We report here the surface energy and minimum direct gap of 9 films that contain arsenic, each calculated with PBE in GPAW 26.7.0.

\begin{tabular}{lrrrr}
\hline
crystal & crystal structure & film & surface energy (J/m²) & minimum direct gap (eV) \\
\hline
CaZn2As2(10-11) & P-3m1 & 9.7 Å & 0.697 & 0.78 \\
Al3SbAs2(11-20) & P3m1 & 6.3 Å & 0.636 & 0.21 \\
AlGaIn2As4(010) & Cm & 6.3 Å & 0.560 & 0.70 \\
AlGa2As3(010) & Imm2 & 12.2 Å & 0.551 & 1.21 \\
AlBAs2(11-20) & R3m & 7.4 Å & 0.527 & 1.01 \\
GaInAs2(010) & Cm & 6.3 Å & 0.519 & 0.75 \\
Ga3Sb2As(11-20) & P3m1 & 6.4 Å & 0.475 & 0.55 \\
In2SbAs(11-20) & R3m & 9.1 Å & 0.361 & 0.67 \\
Bi4AsTe4I(010) & C2/m & 4.3 Å & 0.173 & 0.74 \\
\hline
\end{tabular}

The minimum direct gap and the surface energy do not appear to be related in any systematic way here.